The following table holds the minimum direct gap and mean nearest-neighbour distance of 10 crystals of two elements. The values come from calculations in VASP with BEEF-vdW. The calculations do not determine the mean atomic mass, which the formula gives.

| crystal | structure | minimum direct gap (eV) | mean nearest-neighbour distance (Å) | mean atomic mass (u) |
|---|---|---|---|---|
| BeS | P4_2/mnm | 4.2 | 2.0931 | 21 |
| SiO2 | I-42d | 5.7 | 1.6251 | 20 |
| GaN | wurtzite | 1.7 | 1.9742 | 42 |
| SnO2 | I-42d | 2.2 | 1.9774 | 50 |
| TiO2 | Fd-3m | 3.2 | 1.8236 | 27 |
| HfO2 | Pca2_1 | 4.6 | 2.0638 | 70 |
| BiO2 | C2/c | 1.2 | 2.1483 | 80 |
| ZnTe | P6_422 | 0.2 | 2.7412 | 96 |
| BeTe | zinc blende | 3.7 | 2.4629 | 68 |
| Li2O | antifluorite | 5.5 | 2.0036 | 10 |

In the table, the minimum direct gap of SiO2 (5.7 eV) is the largest, and that of ZnTe (0.2 eV) the smallest. Across the table, the mean atomic mass mostly decreases as the minimum direct gap increases. HfO2 and GaN depart from this tendency. The minimum direct gap of HfO2 is larger (4.6 eV against 1.7 eV), but its mean atomic mass is higher (70 u against 42 u).